## Change in volume per atom, density of states near the Fermi level and distance to the site's neighbours of bromine-doped crystals

Calculated values of the change in volume per atom, density of states near the Fermi level and distance to the site's neighbours for 11 bromine-doped crystals are collected in the table. The calculations used PBE+D3(BJ) in VASP 6.6.1.

| crystal | crystal structure | defect | change in volume (%) | DOS within 0.4 eV of the Fermi level (states/eV per atom) | mean distance to neighbours (Å) |
|---|---|---|---|---|---|
| PtSeS | P-3m1 | Br-doped, cell of 24 atoms | 2.696 | 0.275 | 2.632 |
| Pt2TeSeS2 | P3m1 | Br-doped, cell of 24 atoms | 2.233 | 0.342 | 2.647 |
| PtSe2 | CdI2 type | Br-doped, −1.5% biaxial strain in the (0001) plane, cell of 27 atoms | 1.448 | 0.299 | 2.653 |
| TaMoTeS3 | P3m1 | Br-doped, cell of 24 atoms | 2.049 | 0.294 | 2.678 |
| TaS2 | P6_3/mmc | Br-doped, cell of 24 atoms | 1.389 | 0.521 | 2.685 |
| Pt2TeSe2S | P3m1 | Br-doped, cell of 24 atoms | 2.676 | 0.327 | 2.705 |
| PtTeSe | P3m1 | Br-doped, cell of 27 atoms | 1.378 | 0.359 | 2.724 |
| Pt3Te4 | R-3m | Br-doped, cell of 28 atoms | -0.083 | 0.373 | 2.735 |
| ReSnS4 | P-6m2 | Br-doped, cell of 24 atoms | 1.955 | 0.472 | 2.739 |
| ZrHfTe3Se | P3m1 | Br-doped, cell of 36 atoms | -0.017 | 0.302 | 2.795 |
| Hf2TeSe2S | P3m1 | Br-doped, +1.2% biaxial strain in the (0001) plane, cell of 24 atoms | 0.950 | 0.261 | 2.806 |

In most cases, a crystal with a larger change in volume per atom has a smaller distance to the site's neighbours. Compare Br-doped Pt2TeSe2S with Br-doped PtSe2. The change in volume per atom of Br-doped Pt2TeSe2S is larger (2.676 % against 1.448 %), while its distance to the site's neighbours is larger (2.705 Å against 2.653 Å). Compare Br-doped ReSnS4 and Br-doped TaS2 as well. The change in volume per atom of Br-doped ReSnS4 (1.955 %) is larger than that of Br-doped TaS2 (1.389 %), while the distance to the site's neighbours of Br-doped ReSnS4 is larger, with 2.739 Å against 2.685 Å. At the top of the range of change in volume per atom is Br-doped PtSeS with 2.696 %. At the bottom is Br-doped Pt3Te4 with -0.083 %.